## Crystals that contain carbon: density of states near the Fermi level and Fermi velocity

Calculations with VASP 6.6.1 at the LDA level furnish the density of states near the Fermi level and Fermi velocity of the 9 crystals that contain carbon collected in the following table. Structural relaxation had been carried out in advance with PBEsol. The column giving the mean atomic mass is derived from the formula, not from the calculations.

| crystal | DOS within 0.2 eV of the Fermi level (states/eV per atom) | mean Fermi velocity (×10⁵ m/s) | mean atomic mass (u) |
|---|---|---|---|
| TaNbCN (P4/mmm) | 0.405 | 8.5 | 75.0 |
| Ta2C (R-3m) | 0.616 | 3.9 | 124.6 |
| Nb2C (CdI2 type) | 0.516 | 2.7 | 65.9 |
| TaWC (P3m1) | 0.325 | 6.8 | 125.6 |
| V2C (CdI2 type) | 0.594 | 2.1 | 38.0 |
| LuC2 (I4/mmm) | 0.232 | 10.2 | 66.3 |
| TiTaCN (R3m) | 0.329 | 6.8 | 63.7 |
| Ta2C (CdI2 type) | 0.240 | 4.2 | 124.6 |
| Nb2CN (R-3m) | 0.317 | 7.3 | 53.0 |

Of the crystals in the table, LuC2 has the highest Fermi velocity, at 10.2 ×10⁵ m/s, and V2C the lowest, at 2.1 ×10⁵ m/s. In most cases, the crystal with the higher density of states near the Fermi level of a given pair is the one with the lower Fermi velocity. The tendency does not hold for TaNbCN and Ta2C (CdI2 type). Although the density of states near the Fermi level of TaNbCN is higher (0.405 states/eV per atom as against 0.240 states/eV per atom), its Fermi velocity of 8.5 ×10⁵ m/s is higher than the 4.2 ×10⁵ m/s of Ta2C (CdI2 type). In the series V2C 2.1 ×10⁵ m/s, Nb2C 2.7 ×10⁵ m/s, Ta2C (CdI2 type) 4.2 ×10⁵ m/s, only one element changes, moving down a group of the periodic table, and the Fermi velocity rises at each step. The 3 crystals that contain nitrogen have a mean Fermi velocity of 7.5 ×10⁵ m/s, the remainder one of 5.0 ×10⁵ m/s.